The table lists 8 films with (110) faces together with their density of states near the Fermi level and maximum atomic spin moment. All values were calculated with BLYP in SIESTA. Before these calculations, all structures had been relaxed with PBEsol.

```
crystal	crystal structure	film	DOS within 0.2 eV of the Fermi level (states/eV per atom)	max. spin moment of an atom (μB)
TiCu2Au(110)	P4/mmm	8.9 Å	0.859	0.4
FeNi2Pt(110)	Imma	6.3 Å	0.934	3.1
FeCo2NiB2(110)	Fmm2	3.6 Å	0.957	2.7
TiFeSb(110)	half-Heusler	10.4 Å	0.972	1.9
FePd(110)	P4/mmm	5.7 Å	1.001	3.2
AlFe2Co(110)	P4/mmm	5.8 Å	1.061	2.5
NiMoSi(110)	half-Heusler	7.8 Å	1.186	0.6
CoNiPt2(110)	Pmmm	8.6 Å	1.198	1.9
```

Look at the column for the maximum atomic spin moment. Its largest entry, 3.2 μB, is that of FePd(110). Its smallest entry, 0.4 μB, is that of TiCu2Au(110). Plotting the density of states near the Fermi level against the maximum atomic spin moment would give a scattered picture. In this table the two show no clear connection. Split the table into two groups. The 5 crystals that contain iron have a mean maximum atomic spin moment of 2.7 μB. The others have a mean of 1.0 μB.